The Debye temperature, elastic constant C44 and longitudinal speed of sound in this table came from SevenNet-l3i5 calculations run in SevenNet 0.13.0, one for each of the 9 crystals of space group P3m1.

\begin{tabular}{lrrr}
\hline
crystal & elastic Debye temperature (K) & C44 (GPa) & longitudinal speed of sound (km/s) \\
\hline
MgZnCdTe3 & 175.50 & 12.0 & 3.4 \\
Zn5HgTe6 & 184.45 & 15.1 & 3.4 \\
MgZnCdSe3 & 216.01 & 14.6 & 3.9 \\
MgCd2S3 & 233.56 & 13.8 & 4.4 \\
MgZnCdS3 & 270.70 & 16.0 & 4.8 \\
Al2SbAs & 272.28 & 20.4 & 4.7 \\
NbCrC & 391.49 & 40.1 & 6.3 \\
Ti2NbP2C & 504.34 & 102.6 & 7.0 \\
MgSiN2 & 705.70 & 46.8 & 9.2 \\
\hline
\end{tabular}

Crystals whose longitudinal speed of sound was higher usually had a Debye temperature that was higher as well, with some exceptions. Take MgZnCdS3 and Al2SbAs. MgZnCdS3 had a higher longitudinal speed of sound (4.8 km/s vs. 4.7 km/s) but a lower Debye temperature (270.70 K vs. 272.28 K), which went against the trend. In the series MgZnCdS3 4.8 km/s, MgZnCdSe3 3.9 km/s, MgZnCdTe3 3.4 km/s, where only one element changed down a group, the longitudinal speed of sound went down each time.